We calculated density and band gap for 9 crystals of space group Fm-3m. The method was LDA and the program was ABINIT 10.8.3. The results are collected in the table below. It is worth remembering that some of these crystals exist only on paper. Calculations of this kind cannot show whether all of them can be made.

```
crystal	density (g/cm³)	band gap (eV)
Ta3W	18.2	0.00
TaW3	19.4	0.00
TaNbIr6	20.6	0.00
Cs2AgSbCl6	4.2	0.96
Mg2FeH6	3.0	1.74
Li2TaNbO6	5.4	1.99
Sr2ZrTiO6	5.4	2.49
CaPbF6	3.9	3.77
CaSiF6	2.6	7.48
```

On the whole, a higher density goes with a smaller band gap in this table. A few crystals may not follow this. Not every pair fits. Compare Sr2ZrTiO6 (density 5.4 g/cm³, band gap 2.49 eV) with Mg2FeH6 (density 3.0 g/cm³, band gap 1.74 eV). The density is higher for Sr2ZrTiO6, and yet the band gap is larger.